Below are maximum atomic spin moment, substitution energy and density of states near the Fermi level for 6 point defects in crystals that contain nickel, as obtained from calculations with PBEsol in Quantum ESPRESSO 7.5.

| crystal | crystal structure | defect | max. spin moment of an atom (μB) | substitution energy (eV) | DOS within 0.4 eV of the Fermi level (states/eV per atom) |
|---|---|---|---|---|---|
| CoNiSi2 | Pmmm | Pt-doped, −3.6% biaxial strain in the (100) plane, cell of 32 atoms | 0.28 | 1.0 | 0.5 |
| ScNi2 | cubic Laves | Fe-doped, cell of 24 atoms | 1.92 | 0.6 | 0.8 |
| Fe3Ni | Fm-3m | Mn-doped, cell of 32 atoms | 2.68 | 0.3 | 1.1 |
| Ni | fcc | Co-doped, cell of 27 atoms | 1.88 | -0.1 | 1.4 |
| NiPd | R-3m | Zn-doped, cell of 32 atoms | 0.85 | -1.1 | 1.4 |
| Ti2Ni | antifluorite | Pt-doped, cell of 24 atoms | 0.00 | -1.3 | 1.5 |

A higher substitution energy mostly goes with a lower density of states near the Fermi level in this table. Defect energies are for neutral defects, with atoms exchanged against the pure elements.